Crystals with the fcc structure, calculated mean nearest-neighbour distance, Poisson's ratio and longitudinal speed of sound

The table below lists the mean nearest-neighbour distance, Poisson's ratio and longitudinal speed of sound of 7 crystals with the fcc structure, calculated with LDA in SIESTA 5.4.2.

```
crystal  mean nearest-neighbour distance (Å)  Poisson's ratio  longitudinal speed of sound (km/s)
Tc                                     2.701            0.303                               6.920
Pd                                     2.709            0.381                               4.986
Re                                     2.730            0.284                               5.641
Ti                                     2.833            0.381                               5.823
Ru                                     2.654            0.254                               7.163
Mg                                     3.128            0.307                               5.960
Rh                                     2.658            0.261                               6.657
```

On the whole, the mean nearest-neighbour distance tended to be larger where the Poisson's ratio was higher. Comparing Pd with Mg gave an exception. Pd had a higher Poisson's ratio, 0.381 against 0.307, and still a mean nearest-neighbour distance that was smaller, 2.709 Å against 3.128 Å. Of the crystals in the table, Mg had the largest mean nearest-neighbour distance (3.128 Å) and Ru the smallest mean nearest-neighbour distance (2.654 Å).